Crystals of space group R3: density, effective electron mass and effective hole mass

For this exercise I calculated the density, effective electron mass and effective hole mass of 11 crystals of space group R3 with r2SCAN, running VASP, and collected the results in the table below. I did not calculate the mean atomic mass. It comes directly from the chemical formula.

```
crystal    mean atomic mass (u)  density (g/cm³)  electron mass (mₑ)  hole mass (mₑ)
Mg2TiGeO6                    27            4.445               1.582             1.6
NaLiNb2O6                    31            4.561               1.366             2.8
Zr3Si3N8                     34            4.712               0.991             1.8
ScAl2GaS6                    36            3.252               0.528             1.0
LiTi2BiO6                    41            5.918               1.603             2.1
Sc2TiBiO6                    44            5.855               2.865             3.9
SnAsPS6                      46            3.717               0.288             0.5
Al7As6P                      48            3.529               0.316             0.3
LaLuYScO6                    54            5.680               0.620             1.4
ScIn5N6                      59            6.300               0.129             0.4
Ag3SCl                       78            6.024               0.247             2.1
```

Crystals with a larger effective electron mass mostly have a larger effective hole mass as well. Among the exceptions I count LaLuYScO6 and Ag3SCl. Here the crystal with the larger effective electron mass, LaLuYScO6 (0.620 mₑ against 0.247 mₑ), has the smaller effective hole mass (1.4 mₑ against 2.1 mₑ).

I split the table into the 3 crystals that contain titanium and the remaining ones. Their mean effective electron masses are 2.017 mₑ and 0.561 mₑ. No crystal in the table has an effective electron mass above that of Sc2TiBiO6 (2.865 mₑ) or below that of ScIn5N6 (0.129 mₑ).